# Table of elastic constant C33, minimum optical phonon frequency and elastic constant C12 for crystals of space group I4/mmm that contain gold

This memo reports elastic constant C33, minimum optical phonon frequency and elastic constant C12 for 12 crystals of space group I4/mmm that contain gold. All values come from PBEsol calculations in the unnamed plane-wave code.

| crystal | C33 (GPa) | min. optical phonon at Γ (cm⁻¹) | C12 (GPa) |
|---|---|---|---|
| V8Au | 300.09 | 117.4 | 158.9 |
| Ta8Au | 283.62 | 84.0 | 181.3 |
| Nb8Au | 273.09 | 98.6 | 166.3 |
| AlAu2 | 218.23 | 92.0 | 144.1 |
| NiAuSn | 215.11 | 64.3 | 98.3 |
| AlCu5Au2 | 193.36 | 62.9 | 62.5 |
| InAu4Sn2Sb | 175.89 | 21.1 | 49.4 |
| LiAu8 | 172.61 | 60.5 | 126.8 |
| Cu2AgAu | 162.73 | 98.0 | 114.3 |
| InCuAu2 | 152.18 | 66.7 | 120.8 |
| AgAuSn | 130.46 | 39.3 | 94.1 |
| InAuSn | 99.38 | 16.3 | 68.0 |

At 181.3 GPa, the elastic constant C12 of Ta8Au is the highest in the set. InAu4Sn2Sb has the lowest, 49.4 GPa. The elastic constant C12 and the minimum optical phonon frequency mostly increase together across the table. One exception is Ta8Au compared with V8Au. Its elastic constant C12 is higher (181.3 GPa against 158.9 GPa), while its minimum optical phonon frequency is lower (84.0 cm⁻¹ against 117.4 cm⁻¹). For the 4 crystals that contain tin, the elastic constant C12 averages 77.5 GPa. The rest average 134.4 GPa.